Calculated values of density, minimum optical phonon frequency and maximum zone-centre phonon frequency without LO shift are given for 7 crystals of space group Pn-3m. The calculations used PET-OMAD-S in UPET.

```json
[
  {"crystal": "Hg3As2", "density (g/cm³)": 9.4, "min. optical phonon at Γ (cm⁻¹)": -40, "max. phonon at Γ, no LO shift (cm⁻¹)": 134.4},
  {"crystal": "Ag2O", "density (g/cm³)": 7.4, "min. optical phonon at Γ (cm⁻¹)": 26, "max. phonon at Γ, no LO shift (cm⁻¹)": 561.2},
  {"crystal": "Cd3Sb2", "density (g/cm³)": 6.4, "min. optical phonon at Γ (cm⁻¹)": -55, "max. phonon at Γ, no LO shift (cm⁻¹)": 136.6},
  {"crystal": "In2O", "density (g/cm³)": 6.3, "min. optical phonon at Γ (cm⁻¹)": -78, "max. phonon at Γ, no LO shift (cm⁻¹)": 326.1},
  {"crystal": "Cu2O", "density (g/cm³)": 6.3, "min. optical phonon at Γ (cm⁻¹)": 36, "max. phonon at Γ, no LO shift (cm⁻¹)": 651.5},
  {"crystal": "Na2O", "density (g/cm³)": 1.6, "min. optical phonon at Γ (cm⁻¹)": 14, "max. phonon at Γ, no LO shift (cm⁻¹)": 438.3},
  {"crystal": "Li2O", "density (g/cm³)": 1.4, "min. optical phonon at Γ (cm⁻¹)": -85, "max. phonon at Γ, no LO shift (cm⁻¹)": 740.9}
]
```

The density of Hg3As2 is the highest in the table, at 9.4 g/cm³, and that of Li2O the lowest, at 1.4 g/cm³. As a tendency, a higher maximum zone-centre phonon frequency without LO shift goes with a lower density. Compare Ag2O with In2O: the maximum zone-centre phonon frequency without LO shift is 561.2 cm⁻¹ against 326.1 cm⁻¹, so higher for Ag2O, while the density of Ag2O is higher, 7.4 g/cm³ against 6.3 g/cm³.

Where a phonon frequency in the table is negative, it should be read as imaginary, and the structure is then not stable in this arrangement.